**Computed maximum gap near the Fermi level and maximum atomic spin moment of point defects in crystals that contain aluminium**

The table lists the maximum gap near the Fermi level and maximum atomic spin moment of 6 point defects in crystals that contain aluminium, calculated with AM05 in VASP. The crystal structures were relaxed with PBEsol before these calculations.

| crystal | crystal structure | defect | max. gap near the Fermi level (eV) | max. spin moment of an atom (μB) |
|---|---|---|---|---|
| AlGaO3 | Cm | Cd-doped, cell of 30 atoms | 2.9 | 0.186 |
| ZnAl4CdO8 | Cm | Al vacancy (site 2 of 4), cell of 27 atoms | 2.1 | 0.342 |
| LaAlO3 | R-3c | As-doped, cell of 40 atoms | 1.9 | 0.295 |
| TaNbAl2O8 | Cm | Cd-doped, cell of 36 atoms | 3.1 | 0.266 |
| Al2CdS4 | I-4 | In-doped, cell of 35 atoms | 2.2 | 0.260 |
| AlN | zinc blende | C-doped, cell of 54 atoms | 2.4 | 0.280 |

Cd-doped TaNbAl2O8 shows the largest maximum gap near the Fermi level in the table (3.1 eV). The smallest maximum gap near the Fermi level belongs to As-doped LaAlO3 (1.9 eV). There is an inverse tendency: where the maximum atomic spin moment is larger, the maximum gap near the Fermi level is usually smaller. The tendency does not hold for the Al vacancy in ZnAl4CdO8 and As-doped LaAlO3. Although the Al vacancy in ZnAl4CdO8 has a larger maximum atomic spin moment (0.342 μB against 0.295 μB), its maximum gap near the Fermi level is larger (2.1 eV against 1.9 eV).